Degree of spin polarisation near the Fermi level, net spin moment per atom and formation energy for a set of crystals of space group I4mm

The table lists degree of spin polarisation near the Fermi level, net spin moment per atom and formation energy for 15 crystals of space group I4mm, calculated with PBE in Quantum ESPRESSO.

```
crystal    degree of spin polarisation (%)  net moment per atom (μB)  formation energy (eV/atom)
ZrTi3CrN5                               11                       0.2                       -1.44
SrCo2SeC                                 4                       0.1                       -0.26
FeNi3Pt                                 69                       1.0                       -0.04
FeCoPt                                  65                       1.6                       -0.08
KLaCrO4                                100                       0.3                       -2.36
Fe2NiNO                                 62                       1.4                       -0.25
Nb2VCN2                                 34                       0.2                       -0.84
ZrTi3VN5                                12                       0.1                       -1.54
FeCoPd                                  66                       1.7                        0.01
Mn2Ag3Pd3                                8                       1.1                       -0.11
Fe2Co2Au3                               69                       1.3                        0.12
FeCoNi                                  71                       1.7                       -0.01
CoNiPd                                  68                       1.0                        0.03
Fe2Co2Ni3                               67                       1.5                       -0.01
KLaMoO4                                 48                       0.2                       -2.32
```

Mean net spin moment per atom: 1.5 μB for the 7 crystals that contain iron, 0.4 μB for the remaining ones. The data show a tendency for net spin moment per atom to increase with formation energy: entries with a higher formation energy mostly have a larger net spin moment per atom. The tendency does not hold for CoNiPd compared with FeCoPt. With formation energy values of 0.03 eV/atom and -0.08 eV/atom, their net spin moments per atom are 1.0 μB and 1.6 μB, so the net spin moment per atom of CoNiPd is smaller. Calculations of this type leave open whether these crystals can all be made. Some of them have so far existed only on paper.